## Mean nearest-neighbour distance, surface energy, maximum atomic spin moment and work function in a set of films with (100) faces

For 9 films with (100) faces, I computed the mean nearest-neighbour distance, surface energy, maximum atomic spin moment and work function with the unnamed code at the r2SCAN level, and the results are collected in the following table.

| crystal | crystal structure | film | mean nearest-neighbour distance (Å) | surface energy (J/m²) | max. spin moment of an atom (μB) | work function (eV) |
|---|---|---|---|---|---|---|
| Sr2Fe2Se2OF2(100) | I4/mmm | 6.0 Å | 2.32 | 0.915 | 3.605 | 4.01 |
| CaVO3(100) | Pnma | 8.0 Å | 1.93 | 1.018 | 1.261 | 4.08 |
| Sr2CoCu2S2O2(100) | I4/mmm | 7.6 Å | 2.21 | 0.798 | 2.426 | 3.76 |
| CaRuO3(100) | Pnma | 8.3 Å | 2.00 | 1.441 | 1.057 | 4.36 |
| Mg4NiO5(100) | C2/m | 17.1 Å | 2.03 | 3.433 | 1.664 | 4.22 |
| VO2(100) | Pnma | 13.9 Å | 1.82 | 0.503 | 1.012 | 5.94 |
| TiNbO4(100) | I-4m2 | 5.9 Å | 1.90 | 0.864 | 0.211 | 3.57 |
| Sr2FeCuSO3(100) | P4/nmm | 3.8 Å | 2.12 | 0.840 | 3.687 | 3.41 |
| NiAsO4(100) | I4_1md | 9.3 Å | 1.81 | 0.730 | 1.248 | 7.50 |

The maximum atomic spin moment is largest for Sr2FeCuSO3(100) and smallest for TiNbO4(100), with values of 3.687 μB and 0.211 μB. Crystals with a larger maximum atomic spin moment mostly have a larger mean nearest-neighbour distance as well. Compared with TiNbO4(100), NiAsO4(100) has a larger maximum atomic spin moment, 1.248 μB against 0.211 μB. Its mean nearest-neighbour distance, however, is smaller: 1.81 Å for NiAsO4(100) and 1.90 Å for TiNbO4(100). The mean maximum atomic spin moment is 3.239 μB for the 3 crystals that contain strontium and 1.075 μB for the others.